### C-axis lattice thermal conductivity at 300 K and shear modulus for a set of crystals that contain boron

In the following table, 7 crystals that contain boron are compared by their c-axis lattice thermal conductivity at 300 K and shear modulus, each value calculated with PET-OMat-S in UPET.

| crystal | structure | c-axis lattice thermal conductivity at 300 K (W/(m K)) | shear modulus (GPa) |
|---|---|---|---|
| B2SbAs | P-4m2 | 180 | 93.11 |
| AlBAsN | R3m | 82 | 96.73 |
| AlBAs2 | P-4m2 | 69 | 60.31 |
| AlGa2BN4 | P-42m | 58 | 139.92 |
| GaB2SbAs2 | I-4m2 | 33 | 61.78 |
| AlGaBAs3 | P3m1 | 17 | 45.58 |
| In2BP3 | I-4m2 | 8 | 38.09 |

Of all the entries, B2SbAs reaches the highest c-axis lattice thermal conductivity at 300 K and In2BP3 the lowest c-axis lattice thermal conductivity at 300 K, at 180 W/(m K) and 8 W/(m K) respectively. On the whole, a higher shear modulus goes with a higher c-axis lattice thermal conductivity at 300 K in this table. AlGa2BN4 and B2SbAs run against this tendency: the shear modulus of AlGa2BN4 is higher (139.92 GPa against 93.11 GPa), yet its c-axis lattice thermal conductivity at 300 K is lower (58 W/(m K) against 180 W/(m K)). Averaged over the 3 crystals that contain gallium, the c-axis lattice thermal conductivity at 300 K is 36 W/(m K). For the remaining crystals the mean is 85 W/(m K).